**Crystals of space group I4/mcm and their Debye temperature, longitudinal speed of sound, elastic constant C13 and mean nearest-neighbour distance**

The Debye temperature, longitudinal speed of sound, elastic constant C13 and mean nearest-neighbour distance shown here for 18 crystals of space group I4/mcm were not measured but calculated, with PET-OMat-S as implemented in UPET.

```
crystal	elastic Debye temperature (K)	longitudinal speed of sound (km/s)	C13 (GPa)	mean nearest-neighbour distance (Å)
VMo4Si2Ge	501	6.70	137.1	2.53
Ta5SiB2	480	5.83	143.5	2.38
Mn2P	476	5.59	80.5	2.31
CoGe2	396	5.19	62.7	2.52
AlPd3	295	4.74	128.1	2.58
Al2Pt	256	4.63	81.3	2.64
Ta2Pt	300	4.53	110.8	2.70
Ta2Ni	292	4.48	142.7	2.57
In2Pt	181	3.32	65.3	2.86
In2Ni	199	3.19	43.6	2.73
Th2Zn	170	3.06	45.6	3.06
Th2Ag	139	2.91	49.3	3.12
Th2Cu	142	2.80	50.2	3.02
CoPb2	163	2.55	40.6	2.88
Tl2Pt	130	2.38	30.7	2.95
KPb2Br5	121	2.11	6.1	3.05
InTlTe2	108	2.03	8.6	3.06
TlSe	107	1.98	10.8	2.93
```

The elastic constant C13 ranged from 6.1 GPa for KPb2Br5 to 143.5 GPa for Ta5SiB2. On the whole, the elastic constant C13 increased with the longitudinal speed of sound, so that crystals with a higher longitudinal speed of sound mostly had a higher elastic constant C13. This did not hold for Mn2P and Ta2Ni. The longitudinal speed of sound of Mn2P, 5.59 km/s, exceeded that of Ta2Ni, 4.48 km/s, but the elastic constant C13 of Mn2P was lower, at 80.5 GPa against 142.7 GPa. Among the crystals in the table, 3 contain tantalum. Their mean elastic constant C13 was 132.3 GPa, while that of the others was 56.0 GPa.